## Table of maximum shift of a host atom and outward shift of the neighbours for point defects in crystals that contain aluminium

The table below lists the maximum shift of a host atom and outward shift of the neighbours of 9 point defects in crystals that contain aluminium, as calculated with MACE-MPA-0 in MACE 0.3.16.

| crystal | crystal structure | defect | max. shift of a host atom (Å) | mean outward shift of neighbours (Å) |
|---|---|---|---|---|
| Al4SbAs2P | R3m | As vacancy (site 1 of 2), cell of 31 atoms | 0.45 | -0.402 |
| TaNb3Al12 | P2/m | Nb-on-Al antisite (site 6 of 6), cell of 32 atoms | 0.06 | 0.023 |
| ScAlIn2N4 | C2/m | Al-on-In antisite, cell of 32 atoms | 0.39 | -0.155 |
| Al2GaIn2As5 | R3m | Al-on-In antisite (site 2 of 2), cell of 30 atoms | 0.17 | -0.146 |
| SrAl2B2O7 | R32 | O vacancy (2-fold site), cell of 35 atoms | 0.34 | -0.338 |
| Al2AsP | Cm | Al vacancy (site 2 of 6), cell of 47 atoms | 0.46 | -0.275 |
| GaAlSb2 | P3m1 | Ga-on-Sb antisite (next to 3 Al and 1 Ga), cell of 36 atoms | 0.19 | -0.129 |
| Al5NiCu | R3m | Ni-on-Cu antisite, cell of 28 atoms | 0.05 | -0.023 |
| AlGa2In3P6 | P3m1 | P-on-In antisite (site 2 of 3), cell of 36 atoms | 0.28 | -0.266 |

The maximum shifts of a host atom roughly run against the outward shifts of the neighbours, with the smaller maximum shifts of a host atom found mostly among the crystals of larger outward shift of the neighbours. Compare the Nb-on-Al antisite in TaNb3Al12 and the Ni-on-Cu antisite in Al5NiCu: the outward shift of the neighbours is larger for the Nb-on-Al antisite in TaNb3Al12 (0.023 Å against -0.023 Å), whereas the maximum shift of a host atom of the Nb-on-Al antisite in TaNb3Al12 is larger (0.06 Å against 0.05 Å). This does not follow the tendency.